# Table of net spin moment per atom and band gap on the k-point mesh for crystals of space group C2

For 8 crystals of space group C2, I calculated the net spin moment per atom and band gap on the k-point mesh with PBE+U in VASP. The results are in the table below. Gaps under 0.1 eV are given as zero.

| crystal | net moment per atom (μB) | gap on the k-point mesh (eV) |
|---|---|---|
| Na4Cr3FeO8 | 0.125 | 2.6 |
| BaCo2B2O7 | 0.000 | 1.6 |
| NbFe3Co2O8 | 0.000 | 1.4 |
| Fe5SbO8 | 0.000 | 1.3 |
| Sr4Cr6TeO16 | 0.000 | 1.2 |
| Li5Ni5Sn2O12 | 0.375 | 0.2 |
| Ba3V2Si4O14 | 0.174 | 0.1 |
| Cr9Cu3O16 | 0.893 | 0.0 |

There is a general tendency for the net spin moment per atom to be smaller where the band gap on the k-point mesh is larger. For Na4Cr3FeO8 and Fe5SbO8 the tendency is reversed. The band gap on the k-point mesh is 2.6 eV for Na4Cr3FeO8 and 1.3 eV for Fe5SbO8, while the net spin moment per atom is 0.125 μB and 0.000 μB, so that the net spin moment per atom of Na4Cr3FeO8 is larger despite its larger band gap on the k-point mesh.